For 7 crystals that contain aluminium, the formation energies were calculated with PBEsol, using GPAW. The results are given in the following table. Mean atomic masses follow from the formulas alone and are not part of the computed results.

| crystal | structure | formation energy (eV/atom) | mean atomic mass (u) |
|---|---|---|---|
| Al2CdPt | P-3m1 | -0.40 | 90 |
| AlB5Sb6 | Cm | 0.37 | 68 |
| MnAlBi2O6 | Amm2 | -1.75 | 60 |
| LuAlO3 | R-3c | -3.07 | 50 |
| ScTi4AlN2 | P-6m2 | -1.12 | 36 |
| Al3InO6 | R32 | -2.66 | 29 |
| RbAlH4 | I-4m2 | -0.15 | 19 |

The formation energy does not follow the mean atomic mass in any evident way here. Of all entries, AlB5Sb6 has the highest formation energy (0.37 eV/atom) and LuAlO3 the lowest (-3.07 eV/atom).